We calculated the net spin moment per atom and density of states near the Fermi level of 11 crystals of space group P4/mmm. The method was r2SCAN. The program was GPAW 26.7.0. The results are collected in the table below. The column with the mean atomic mass needs no calculation. You can get it from the formula alone.

\begin{tabular}{lrrr}
\hline
crystal & net moment per atom (μB) & DOS within 0.2 eV of the Fermi level (states/eV per atom) & mean atomic mass (u) \\
\hline
TiVPb2O6 & 0.100 & 0.190 & 61 \\
Mn2AlCo4Ge & 1.147 & 0.422 & 56 \\
MnFe2NiPt2 & 1.954 & 0.737 & 103 \\
MnAl2 & 0.608 & 0.418 & 36 \\
HfVO4 & 0.167 & 0.127 & 49 \\
Sr2TiVO6 & 0.100 & 0.181 & 37 \\
Ba2NbRuO6 & 0.115 & 0.196 & 56 \\
MnGa2 & 0.686 & 0.382 & 65 \\
SrNi3O4 & 0.299 & 0.442 & 41 \\
ZrRuPb2O6 & 0.215 & 0.232 & 70 \\
MnIn2 & 1.101 & 0.502 & 95 \\
\hline
\end{tabular}

In MnAl2 0.608 μB, MnGa2 0.686 μB, MnIn2 1.101 μB, the other elements stay the same. Only one element moves down a group. The net spin moment per atom goes up at every step of this series. A pattern appears when we sort by net spin moment per atom. As the net spin moment per atom becomes larger, the density of states near the Fermi level mostly becomes higher. Some crystals may break the pattern.

Take HfVO4 and TiVPb2O6 as a counterexample. Their net spin moment per atom values are 0.167 μB and 0.100 μB. Their density of states near the Fermi level values are 0.127 states/eV per atom and 0.190 states/eV per atom. So HfVO4 has the larger net spin moment per atom, but its density of states near the Fermi level is lower. Likewise, MnGa2 and SrNi3O4 do not fit the tendency. The net spin moment per atom of MnGa2, 0.686 μB, is larger than the 0.299 μB of SrNi3O4. Even so, MnGa2 has the lower density of states near the Fermi level. Its value is 0.382 states/eV per atom, while SrNi3O4 has 0.442 states/eV per atom. Take the 6 crystals that contain oxygen. Their net spin moment per atom averages 0.166 μB. The other crystals average 1.099 μB.